Volume per atom and density computed for a set of crystals of space group Pm-3n

For this entry we calculated the volume per atom and density of 14 crystals of space group Pm-3n, using LDA as implemented in VASP 6.6.1. The mean atomic mass is not a calculated result. It follows directly from the formula.

```
crystal,volume per atom (Å³),mean atomic mass (u),density (g/cm³)
Sb,26.25,122,7.7
Hf,20.65,178,14.4
Mo3Si,14.18,79,9.2
Ni,10.24,59,9.5
Pd,14.57,106,12.1
Se,19.31,79,6.8
V3Si,12.25,45,6.1
Ca,38.35,40,1.7
Sn,26.45,119,7.5
Al,16.23,27,2.8
Ge,18.54,73,6.5
Be,7.72,9,1.9
As,18.50,75,6.7
Mg,21.93,24,1.8
```

Of all the entries, Hf has the highest density, at 14.4 g/cm³, and Ca has the lowest, at 1.7 g/cm³. The density and the mean atomic mass mostly rise together here, with a few crystals out of step. An exception to watch for is Ni. Its density of 9.5 g/cm³ is above the 6.8 g/cm³ of Se, and still its mean atomic mass (59 u) is lower than that of Se (79 u). Although the atoms of Se are heavier, it is the less dense of the two because they take up more room, with a volume per atom of 19.31 Å³ against 10.24 Å³ for Ni. Density is the mean atomic mass divided by the volume per atom, so this fully accounts for it. Mo3Si and Sn are another exception: Mo3Si has the higher density (9.2 g/cm³ against 7.5 g/cm³), yet its mean atomic mass is lower (79 u against 119 u). For Sn the atoms are heavier than for Mo3Si, yet Sn is less dense. The reason is that they take up more room, 26.45 Å³ per atom compared with 14.18 Å³, and density is mean atomic mass over volume per atom.